# Density, mean nearest-neighbour distance and formation energy across crystals of space group Amm2

For 18 crystals of space group Amm2 the density, mean nearest-neighbour distance and formation energy were computed with PBEsol, using the unnamed plane-wave code, and the results are listed below.

```
crystal        density (g/cm³)  mean nearest-neighbour distance (Å)  formation energy (eV/atom)
Mg14VGa                    2.3                                3.035                       0.070
Li12Ga4SO11                3.2                                1.905                      -1.738
Y3BiSe2O4                  6.7                                2.417                      -2.607
Zr2AlIn2CdNi4              8.1                                2.558                      -0.303
FeNi3Si2                   7.6                                2.317                      -0.417
Ba2VAsO6                   5.1                                1.949                      -2.316
Sr2Ni2S5O                  4.4                                2.276                      -1.024
Y3Mg3CuAg2                 5.2                                2.827                      -0.084
ZnCu5O6                    6.3                                1.954                      -0.605
LiMg14Zr                   2.1                                3.083                       0.029
Zn7CdO8                    5.9                                1.979                      -1.394
Mo2SiGe3                   8.4                                2.637                      -0.315
NaZr2FeO6                  4.3                                2.010                      -2.383
KScTi2O6                   3.9                                1.957                      -2.976
Sc3BiSe2O4                 6.1                                2.285                      -2.447
CaMg5GeSnO2                3.9                                2.323                      -1.188
Th2LaCd3Ir3               12.8                                2.851                      -0.550
Y2AlRe2Sb                  9.5                                2.716                      -0.264
```

- Looking at the mean nearest-neighbour distance, the range runs from 1.905 Å for Li12Ga4SO11 up to 3.083 Å for LiMg14Zr.
- On the whole, the mean nearest-neighbour distance rises along with the formation energy: where the formation energy is higher, the mean nearest-neighbour distance is usually larger too.
- The trend does not hold everywhere. ZnCu5O6 has a higher formation energy than Y3BiSe2O4 (-0.605 eV/atom vs. -2.607 eV/atom), and still its mean nearest-neighbour distance (1.954 Å) is smaller than that of Y3BiSe2O4 (2.417 Å).